### Calculated surface energy and density of states near the Fermi level of films with (110) faces

This table gives surface energy and density of states near the Fermi level for 10 films with (110) faces. They were computed in the unnamed plane-wave code at the r2SCAN level.

| crystal | crystal structure | film | surface energy (J/m²) | DOS within 0.2 eV of the Fermi level (states/eV per atom) |
|---|---|---|---|---|
| Ca(110) | fcc | 7.8 Å | 0.574 | 1.214 |
| AlNi(110) | CsCl type | 4.0 Å | 1.840 | 0.711 |
| Mo(110) | bcc | 15.6 Å | 3.101 | 0.709 |
| In2Ir(110) | antifluorite | 4.5 Å | 1.107 | 0.575 |
| SrCu2Sb2(110) | P4/nmm | 9.0 Å | 0.655 | 0.420 |
| LaIrP(110) | I4_1md | 5.8 Å | 1.127 | 0.413 |
| Al2NiCu(110) | P4/mmm | 6.1 Å | 1.482 | 0.397 |
| Y4TaN5(110) | I4 | 10.5 Å | 1.878 | 0.387 |
| TiN(110) | rock salt | 8.9 Å | 2.910 | 0.378 |
| GaBi(110) | zinc blende | 6.7 Å | 0.420 | 0.083 |

Within this table, the density of states near the Fermi level does not follow the surface energy in any clear way. Of all entries, Mo(110) has the highest surface energy (3.101 J/m²) and GaBi(110) the lowest (0.420 J/m²).